### Fermi velocities of crystals that contain gold

Calculations with revPBE in Elk give the Fermi velocities of the 12 crystals that contain gold listed here. The crystal structures had been relaxed with PBEsol before these calculations. The mean atomic mass requires no calculation beyond the formula, so it is not a computed result.

| crystal | mean Fermi velocity (×10⁵ m/s) | mean atomic mass (u) |
|---|---|---|
| AuPd3 (Cu3Au type) | 2.98 | 129.06 |
| TiAu (P4/nmm) | 4.25 | 122.42 |
| NiAuPdSn (P3m1) | 4.79 | 120.20 |
| AuPt (CsCl type) | 4.84 | 196.03 |
| AuPd (R-3m) | 5.22 | 151.69 |
| AuPt (R-3m) | 6.44 | 196.03 |
| AuPt (WC type) | 7.38 | 196.03 |
| Cu3Au (Cu3Au type) | 8.55 | 96.90 |
| MgAu (NiAs type) | 10.28 | 110.64 |
| Al2Au (antifluorite) | 10.93 | 83.64 |
| AuSn (NiAs type) | 11.41 | 157.84 |
| AuHg (NiAs type) | 11.66 | 198.78 |

The highest Fermi velocity in the table belongs to AuHg (11.66 ×10⁵ m/s), the lowest to AuPd3 (2.98 ×10⁵ m/s). There is no obvious connection here between the mean atomic mass and the Fermi velocity.

On average, the Fermi velocity is 4.33 ×10⁵ m/s for the 3 crystals that contain palladium and 8.42 ×10⁵ m/s for the rest. For AuPt (WC type) the mean atomic mass is 196.03 u and for AuHg it is 198.78 u, almost the same. Their Fermi velocity, at 7.38 ×10⁵ m/s and 11.66 ×10⁵ m/s, is clearly different.